Here 11 point defects in crystals that contain gallium are compared by their defect formation energy and maximum shift of a host atom, each value calculated with r2SCAN as implemented in VASP.

| crystal | crystal structure | defect | defect formation energy (eV) | max. shift of a host atom (Å) |
|---|---|---|---|---|
| AlGa4In3N8 | Pm | Al-on-Ga antisite (site 2 of 4), cell of 32 atoms | -1.78 | 0.06 |
| Hf4AlGaN2 | P-6m2 | Ga-on-Al antisite, cell of 32 atoms | -0.11 | 0.02 |
| AlGa2InSb4 | R3m | Al-on-Ga antisite (site 1 of 2), cell of 32 atoms | -0.05 | 0.01 |
| Ga2InAu2 | P6_3/mmc | Au-on-In antisite, cell of 30 atoms | 0.85 | 0.04 |
| GaIn3Sb4 | R3m | In-on-Sb antisite (site 4 of 4), cell of 32 atoms | 1.39 | 0.05 |
| YSc4GaN6 | P2/m | N vacancy (site 1 of 4), cell of 23 atoms | 3.07 | 0.18 |
| Al2GaIn2P5 | R3m | In vacancy (site 2 of 2), cell of 29 atoms | 4.19 | 0.33 |
| GaAlAs2 | P3m1 | Al vacancy (site 1 of 4), cell of 47 atoms | 4.34 | 0.15 |
| Ga6PN5 | P3m1 | Ga vacancy (site 6 of 6), cell of 35 atoms | 5.03 | 0.30 |
| Mg2Al3GaO8 | Cm | Mg vacancy (site 2 of 2), cell of 27 atoms | 9.00 | 0.19 |
| Sc5GaN6 | C2/m | Sc vacancy (site 1 of 3), cell of 35 atoms | 9.99 | 0.14 |

As a rule, though not without exceptions, a higher defect formation energy goes together with a larger maximum shift of a host atom in this table. The Sc vacancy in Sc5GaN6 runs against this trend. Its defect formation energy is higher than that of the In vacancy in Al2GaIn2P5 (9.99 eV against 4.19 eV), yet its maximum shift of a host atom is smaller (0.14 Å against 0.33 Å).

Of all entries, the Sc vacancy in Sc5GaN6 shows the highest defect formation energy (9.99 eV), while the Al-on-Ga antisite in AlGa4In3N8 shows the lowest (-1.78 eV). Splitting the table helps. For the 5 crystals that contain indium, the mean defect formation energy is 0.92 eV, and for the remaining ones it is 5.22 eV.